Here we compare 17 films with (100) faces that contain silicon by their surface energy and mean nearest-neighbour distance. Every value comes from a MACE-MPA-0 calculation in MACE.

```
crystal          crystal structure    film  surface energy (J/m²)  mean nearest-neighbour distance (Å)
TiNiSi2(100)                Pmn2_1   3.8 Å                  1.522                                 2.38
Hf2Si3Ge(100)                   C2   6.6 Å                  1.605                                 2.66
LaZnNiSi(100)                 Cmmm  10.4 Å                  1.129                                 2.56
CoNiSiGe(100)                 P2_1   9.1 Å                  1.018                                 2.35
SiGeO4(100)                 Pmn2_1   4.2 Å                  1.760                                 1.70
ZrHfSi4(100)                  Pmma   5.5 Å                  1.854                                 2.52
TiSi(100)                     Pnma   9.8 Å                  2.292                                 2.44
Ru2Si(100)                    Pnma   5.2 Å                  2.284                                 2.43
NiIrSi2(100)                Pmn2_1   7.0 Å                  1.889                                 2.32
Si2Ge2SnC(100)                Imm2   5.4 Å                  0.609                                 2.17
Ni2SiGe(100)                Pmn2_1  10.1 Å                  1.577                                 2.31
HfTiSi2(100)                Pmn2_1   7.4 Å                  1.877                                 2.49
AgSi4(100)                    Fmmm   9.8 Å                  0.315                                 2.46
Ti2PdPtSi2(100)             Pmn2_1   3.8 Å                  1.994                                 2.50
Ti2Ni2SiGe(100)             Pmn2_1   7.4 Å                  2.238                                 2.39
TiTaSi3Ge(100)                  C2   8.4 Å                  1.752                                 2.58
TiNiSi(100)                 P4/nmm   3.6 Å                  2.236                                 2.36
```

The largest mean nearest-neighbour distance belongs to Hf2Si3Ge(100) (2.66 Å) and the smallest to SiGeO4(100) (1.70 Å). The mean nearest-neighbour distance and the surface energy show no clear relation in this table. The mean nearest-neighbour distance barely separates Ru2Si(100) (2.43 Å) from AgSi4(100) (2.46 Å). The surface energy does, with 2.284 J/m² against 0.315 J/m².